Films with (11-20) faces: calculated ionisation energy, minimum direct gap and electron affinity

For this part of the work we calculated the ionisation energy, minimum direct gap and electron affinity of 9 films with (11-20) faces, using vdW-DF2 as implemented in SIESTA 5.4.2, and the results are collected in the table below. Structural relaxation had already been carried out with PBE before these values were calculated.

```
crystal,crystal structure,film,ionisation energy (eV),minimum direct gap (eV),electron affinity (eV)
MgSnN2(11-20),P3m1,6.9 Å,5.37,0.5,4.9
B2PN(11-20),R3m,7.3 Å,5.38,1.2,4.8
Ga2PN(11-20),P3m1,7.1 Å,5.58,1.0,4.6
LiNbO3(11-20),R3c,7.8 Å,7.50,3.0,4.5
Al5As3P2(11-20),R3m,8.0 Å,5.61,1.7,4.1
Ga2SbAs(11-20),P3m1,4.2 Å,5.26,1.5,3.8
ZnGeSeC(11-20),R3m,3.5 Å,5.31,1.8,3.7
KCaCO3F(11-20),P-6m2,12.9 Å,5.92,3.9,2.0
K2HCl(11-20),R-3m,4.3 Å,4.23,3.5,0.7
```

On the whole, crystals with a larger electron affinity tend to have a smaller minimum direct gap, although the trend is not without exceptions. Against this trend, LiNbO3(11-20) combines a larger electron affinity than Ga2SbAs(11-20) (4.5 eV versus 3.8 eV) with a minimum direct gap that is larger (3.0 eV versus 1.5 eV). Among these crystals, KCaCO3F(11-20) has the largest minimum direct gap, at 3.9 eV, while MgSnN2(11-20) has the smallest, at 0.5 eV.